## Minimum direct gaps across crystals that contain phosphorus

The table lists minimum direct gaps for 7 crystals that contain phosphorus, calculated with r2SCAN50 in VASP. All structures had been relaxed with r2SCAN before these calculations. Unlike the other columns, the mean atomic mass comes from the formula alone.

| crystal | structure | minimum direct gap (eV) | mean atomic mass (u) |
|---|---|---|---|
| CdP2 | Pna2_1 | 4.6 | 58 |
| Ga3In2P5 | R3m | 4.0 | 59 |
| Ga4AsP3 | P-43m | 3.9 | 56 |
| Ga4BiP3 | P-43m | 2.6 | 73 |
| Ga4SbP3 | P-43m | 3.1 | 62 |
| GaP | zinc blende | 5.4 | 50 |
| GaP | wurtzite | 4.5 | 50 |

Where the mean atomic mass is higher, the minimum direct gap is mostly smaller. CdP2 departs from this. Its mean atomic mass is higher than that of Ga4AsP3 (58 u against 56 u), yet its minimum direct gap is larger (4.6 eV against 3.9 eV). The minimum direct gap ranges from 2.6 eV for Ga4BiP3 to 5.4 eV for GaP (zinc blende). Along Ga4AsP3 3.9 eV, Ga4SbP3 3.1 eV, Ga4BiP3 2.6 eV, where only one element changes down its group, the minimum direct gap falls at each step.